Films that contain oxygen: ionisation energy, surface energy and electron affinity

The table lists the ionisation energy, surface energy and electron affinity of 7 films that contain oxygen, as calculated with LDA in Quantum ESPRESSO.

| crystal | crystal structure | film | ionisation energy (eV) | surface energy (J/m²) | electron affinity (eV) |
|---|---|---|---|---|---|
| GeO2(0001) | P3_121 | 11.2 Å | 8.568 | 1.134 | 5.5 |
| TiO2(110) | rutile | 12.9 Å | 7.684 | 0.757 | 5.6 |
| CdSnO3(0001) | R-3 | 14.8 Å | 6.686 | 0.736 | 5.2 |
| GaInO3(0001) | R-3 | 14.0 Å | 6.438 | 1.382 | 4.6 |
| Bi2SeO2(101) | I4/mmm | 3.7 Å | 5.307 | 0.547 | 3.7 |
| ScAlCu2O4(11-20) | P-3m1 | 4.5 Å | 4.483 | 1.400 | 3.1 |
| HfO2(010) | P2_1/c | 5.1 Å | 4.081 | 2.986 | 2.2 |

Values of ionisation energy extend from 4.081 eV, calculated for HfO2(010), up to 8.568 eV, calculated for GeO2(0001). As a rule, crystals whose ionisation energy is higher also have a larger electron affinity. The tendency is not followed by GeO2(0001) and TiO2(110). Although the ionisation energy of GeO2(0001) is higher (8.568 eV against 7.684 eV), its electron affinity is smaller than that of TiO2(110) (5.5 eV against 5.6 eV).